The following table covers 12 crystals of space group P6_3/mcm. Their formation energy, density and lattice parameter a are not measured values but results of SevenNet-l3i5 calculations that I carried out with SevenNet 0.13.0.

| crystal | formation energy (eV/atom) | density (g/cm³) | a (Å) |
|---|---|---|---|
| Th5Bi3 | −0.4368 | 11.825 | 9.49 |
| Th5Sb3 | −0.6857 | 10.600 | 9.35 |
| Th5Sn3 | −0.4866 | 10.122 | 9.43 |
| Zr5AuSn3 | −0.5790 | 8.404 | 8.78 |
| Zr5AgSn3 | −0.4919 | 7.698 | 8.79 |
| Zr5CuSn3 | −0.5418 | 7.557 | 8.68 |
| Zr5SiSn3 | −0.7190 | 7.216 | 8.70 |
| La5Sb3 | −1.0237 | 6.635 | 9.56 |
| La5Sn3 | −0.7112 | 6.287 | 9.58 |
| La5Ge3 | −0.7163 | 6.152 | 9.02 |
| Nb5P6 | −0.7322 | 5.907 | 6.09 |
| La5Si3 | −0.5879 | 5.450 | 9.06 |

La5Sn3 has the largest lattice parameter a in the table, at 9.58 Å, while Nb5P6 has the smallest, at 6.09 Å. The lattice parameter a does not follow the density in any evident way here. The series Zr5CuSn3 8.68 Å, Zr5AgSn3 8.79 Å, Zr5AuSn3 8.78 Å differs in one element only, taken from successive rows of one group. The lattice parameter a rises at some steps and falls at others.